Young's modulus, transverse speed of sound and longitudinal speed of sound for a set of crystals of space group P4/mmm

Consider 15 crystals of space group P4/mmm. For each of them, Young's modulus, transverse speed of sound and longitudinal speed of sound were calculated with PET-OMat-S, using UPET 0.3.1, and the results are collected in the table.

| crystal | Young's modulus (GPa) | transverse speed of sound (km/s) | longitudinal speed of sound (km/s) |
|---|---|---|---|
| Ru2WMo | 296.80 | 2.9 | 5.63 |
| HfCdSeO2 | 127.98 | 2.6 | 4.76 |
| NiAg | 121.88 | 2.1 | 4.43 |
| ZnRu2Sn | 194.36 | 2.7 | 5.10 |
| Co2NiPt | 254.83 | 2.8 | 5.00 |
| LaSnPb2 | 48.39 | 1.4 | 2.76 |
| Zr2NiPt | 43.41 | 1.2 | 4.02 |
| ScHfCo2 | 155.88 | 2.6 | 4.77 |
| Hf3Mn | 107.41 | 1.8 | 3.59 |
| MnAlCo2 | 247.73 | 3.7 | 6.60 |
| CoCu | 140.47 | 2.4 | 5.19 |
| Mn4In5Ni | 92.97 | 2.1 | 3.75 |
| Li2InPTe | 41.57 | 1.9 | 3.73 |
| Re5Mo3 | 258.03 | 2.4 | 5.10 |
| Mn2ZnAl | 194.85 | 3.6 | 5.82 |

Of all entries, MnAlCo2 shows the highest transverse speed of sound (3.7 km/s), while Zr2NiPt shows the lowest (1.2 km/s). Longitudinal speed of sound and transverse speed of sound tend to move together here, a higher longitudinal speed of sound mostly coming with a higher transverse speed of sound. Compare CoCu with Co2NiPt. With 5.19 km/s against 5.00 km/s, CoCu has the higher longitudinal speed of sound, and still its transverse speed of sound is lower: 2.4 km/s against 2.8 km/s. Another exception appears with Zr2NiPt and Hf3Mn: Zr2NiPt has the higher longitudinal speed of sound (4.02 km/s against 3.59 km/s), yet its transverse speed of sound is lower than that of Hf3Mn (1.2 km/s against 1.8 km/s). If only the 4 crystals that contain cobalt are taken, the mean transverse speed of sound is 2.9 km/s. Without them it is 2.2 km/s.